The table below lists the volume per atom, formation energy and density of 9 crystals of space group I4/mmm that contain platinum, calculated with PBEsol in the unnamed plane-wave code.

```
crystal   volume per atom (Å³)  formation energy (eV/atom)  density (g/cm³)
Au3Pt                     16.5                        0.03            19.82
Ag3Pt                     16.1                        0.02            13.35
Cu2AgPt                   13.6                       -0.04            13.17
Cu3Pt                     12.4                       -0.11            12.97
Ta8Pt                     17.3                       -0.20            17.54
Pt2Mo                     15.2                       -0.23            17.68
Pt2Si2Ge                  16.2                       -0.34            10.65
TiPt8                     14.9                       -0.47            19.93
ThPt2Ge2                  18.8                       -0.85            13.57
```

Of all the crystals here, Au3Pt has the highest formation energy (0.03 eV/atom), while ThPt2Ge2 has the lowest (-0.85 eV/atom). The formation energy does not follow the volume per atom in any obvious pattern here. The formation energy rises steadily along the series Cu3Pt -0.11 eV/atom, Ag3Pt 0.02 eV/atom, Au3Pt 0.03 eV/atom, in which one element descends its group of the periodic table. Ag3Pt and Pt2Si2Ge have nearly the same volume per atom (16.1 Å³ and 16.2 Å³), but clearly different formation energies: 0.02 eV/atom against -0.34 eV/atom.